Calculated density of states near the Fermi level, band gap and volume per atom for crystals that contain lanthanum

Below are calculated values of the density of states near the Fermi level, band gap and volume per atom for 10 crystals that contain lanthanum, obtained with optB88-vdW in SIESTA.

```
crystal,structure,DOS within 0.2 eV of the Fermi level (states/eV per atom),band gap (eV),volume per atom (Å³)
NaLaTa2O6,Fm-3m,0.3,0.000,12.998
La2Zn3Pt3,Amm2,0.5,0.000,20.247
LaRuGe3,I4mm,0.4,0.000,20.639
La2Ag3Pt3,Amm2,0.5,0.000,21.365
LaMg,CsCl type,1.0,0.000,30.686
LaAlAu3Si,P2/m,0.4,0.000,20.230
LaIr3Ge2,P6/mmm,0.4,0.000,18.297
La2GaCo2As,Imm2,0.9,0.000,21.027
KLaTa2O6,Fm-3m,0.3,0.000,13.165
La2Hg3Pt3,Amm2,0.5,0.000,22.303
```

As a rule, though not in every case, the crystals with a larger volume per atom are also those with a higher density of states near the Fermi level. La2Hg3Pt3 and La2GaCo2As go against this tendency: with a volume per atom of 22.303 Å³, La2Hg3Pt3 exceeds La2GaCo2As (21.027 Å³) in this respect, yet its density of states near the Fermi level, 0.5 states/eV per atom, is lower than that of La2GaCo2As, 0.9 states/eV per atom.

Across the table, the volume per atom ranges from 12.998 Å³ for NaLaTa2O6 to 30.686 Å³ for LaMg. Although the volume per atom is almost identical for LaRuGe3 (20.639 Å³) and La2GaCo2As (21.027 Å³), the density of states near the Fermi level is 0.4 states/eV per atom for the former and 0.9 states/eV per atom for the latter.